### Calculated density and mean nearest-neighbour distance for crystals of space group Pm that contain nitrogen

For 10 crystals of space group Pm that contain nitrogen we have calculated the density and mean nearest-neighbour distance with r2SCAN, and the runs were done in the unnamed plane-wave code. The results are tabulated below.

| crystal | density (g/cm³) | mean nearest-neighbour distance (Å) |
|---|---|---|
| TiTaNbCN2 | 8.9 | 2.0947 |
| ZrSi2Ge3N8 | 4.6 | 1.7907 |
| HfSi2Ge3N8 | 5.4 | 1.7892 |
| TiSi2Ge3N8 | 4.3 | 1.7817 |
| ZnSnN2 | 6.5 | 2.0240 |
| Si4GePbN8 | 5.1 | 1.7656 |
| Hf5GeN8 | 8.4 | 1.9947 |
| Ge2SnN4 | 5.6 | 1.8748 |
| Zr2NbCN2 | 6.8 | 2.1929 |
| Ta2AlCN2 | 10.6 | 2.0723 |

Density runs from 4.3 g/cm³ for TiSi2Ge3N8 up to 10.6 g/cm³ for Ta2AlCN2. Where the mean nearest-neighbour distance is larger, the density is mostly higher as well, though not in every case.

Compare Zr2NbCN2 and Ta2AlCN2. Although Zr2NbCN2 has the larger mean nearest-neighbour distance (2.1929 Å, with 2.0723 Å for Ta2AlCN2), its density is lower, at 6.8 g/cm³ against 10.6 g/cm³. The density climbs steadily down the group in TiSi2Ge3N8 4.3 g/cm³, ZrSi2Ge3N8 4.6 g/cm³, HfSi2Ge3N8 5.4 g/cm³, the rest of the formula staying the same. Averaged over the 3 crystals that contain carbon, the density is 8.8 g/cm³. For the remainder the average is 5.7 g/cm³.